Here we look at 17 crystals of space group Pc. Their transverse speed of sound, Young's modulus and density were calculated with PET-MAD-S 1.6 in UPET and are given in the table.

```
crystal        transverse speed of sound (km/s)  Young's modulus (GPa)  density (g/cm³)
ZnPdP4                                     3.31                    133              4.8
CdPdP4                                     2.46                     83              5.2
Cu3AsSe4                                   1.56                     37              5.6
ZrWS4                                      2.54                    101              5.8
ZnCd2HgTe2Se2                              1.63                     44              6.2
HgPdP4                                     2.08                     74              6.5
HfTiSe4                                    2.29                     95              6.9
Ru2SnSeS2                                  3.36                    199              7.2
HfWS4                                      2.45                    115              7.2
HfTiTe4                                    1.85                     67              7.4
Nb2AsN                                     3.36                    210              7.4
ZrWTe4                                     1.64                     57              7.8
HfNbO4                                     3.38                    249              8.3
ZrWO4                                      3.10                    217              8.5
HfWSe4                                     2.06                     96              8.5
TaNbP2                                     3.36                    250              8.8
TaNbAs2                                    3.02                    230             10.1
```

Crystals with a higher Young's modulus mostly have a higher transverse speed of sound as well. The tendency does not hold everywhere. Compare TaNbAs2 and Ru2SnSeS2: the Young's modulus is 230 GPa for TaNbAs2 and 199 GPa for Ru2SnSeS2, while the transverse speed of sound is 3.02 km/s for TaNbAs2 and 3.36 km/s for Ru2SnSeS2, so the transverse speed of sound of TaNbAs2 is lower. The highest transverse speed of sound belongs to HfNbO4 (3.38 km/s). The lowest transverse speed of sound belongs to Cu3AsSe4 (1.56 km/s). Replacing one element by heavier members of its group, ZnPdP4 3.31 km/s, CdPdP4 2.46 km/s, HgPdP4 2.08 km/s, lowers the transverse speed of sound each time. The 3 crystals that contain tellurium have a mean transverse speed of sound of 1.71 km/s, the others one of 2.74 km/s.